Using GPAW 26.7.0 at the PBEsol level, we obtain the maximum atomic spin moment and maximum gap near the Fermi level of 6 point defects in crystals that contain germanium, listed in the table. A relaxation with PBE precedes these calculations and fixes the structures.

```
crystal       crystal structure                                      defect  max. spin moment of an atom (μB)  max. gap near the Fermi level (eV)
SiGeO4                     P2_1                  Ga-doped, cell of 24 atoms                              0.12                                3.72
Zr3GeO8                   I-42m  Zr vacancy (4-fold site), cell of 23 atoms                              0.41                                3.53
Si2GeO6                      C2                  Bi-doped, cell of 36 atoms                              0.14                                3.09
NaLiSi2Ge2N6                 Cm                                     5.56% C                              0.23                                2.18
Ga4GeO8                    C2/m                  Zn-doped, cell of 26 atoms                              0.11                                1.88
Si2GeN4                      Cc                                     6.25% C                              0.22                                1.75
```

The largest value of the maximum gap near the Fermi level belongs to Ga-doped SiGeO4 (3.72 eV) and the smallest to Si2GeN4 with 6.25% C (1.75 eV). Comparing the maximum atomic spin moment with the maximum gap near the Fermi level, we see no consistent pattern.